Below, 14 films with (001) faces are compared by their minimum direct gap and ionisation energy, each calculated with HSE06@PBE as implemented in GPAW. All calculations start from structures that had already been relaxed with r2SCAN.

\begin{tabular}{lrrrr}
\hline
crystal & crystal structure & film & minimum direct gap (eV) & ionisation energy (eV) \\
\hline
Sr2PdO3(001) & Immm & 12.7 Å & 2.2 & 4.091 \\
Cs2Se(001) & Pnma & 10.7 Å & 2.4 & 3.376 \\
LuAgSe2(001) & P2\_12\_12\_1 & 13.4 Å & 2.3 & 6.447 \\
PbTe(001) & rock salt & 16.1 Å & 1.2 & 4.822 \\
NaCl(001) & rock salt & 5.6 Å & 6.4 & 7.862 \\
SrSnTe2(001) & – & 13 Å, Sn at the surface & 1.1 & 4.993 \\
Al4GeO8(001) & C2/m & 22.7 Å & 4.0 & 7.891 \\
MgSe(001) & rock salt & 16.3 Å & 3.0 & 5.824 \\
Na3SbS4(001) & I-43m & 10.7 Å & 3.2 & 6.966 \\
SnS2(001) & Fd-3m & 7.8 Å & 1.9 & 6.612 \\
ZrGeO4(001) & I4\_1/a & 5.3 Å & 5.7 & 8.674 \\
InAlN2(001) & – & 8 Å, In at the surface & 2.6 & 2.577 \\
TaAlO4(001) & P2/c & 7.3 Å & 4.9 & 7.851 \\
SiO2(001) & C2/c & 10.3 Å & 4.0 & 8.056 \\
\hline
\end{tabular}

Among these crystals, ZrGeO4(001) has the highest ionisation energy at 8.674 eV, while InAlN2(001) has the lowest at 2.577 eV. There is a general trend for the minimum direct gap to be larger where the ionisation energy is higher. SrSnTe2(001) does not fit this tendency: its ionisation energy is higher than that of InAlN2(001) (4.993 eV against 2.577 eV), yet its minimum direct gap is smaller (1.1 eV against 2.6 eV).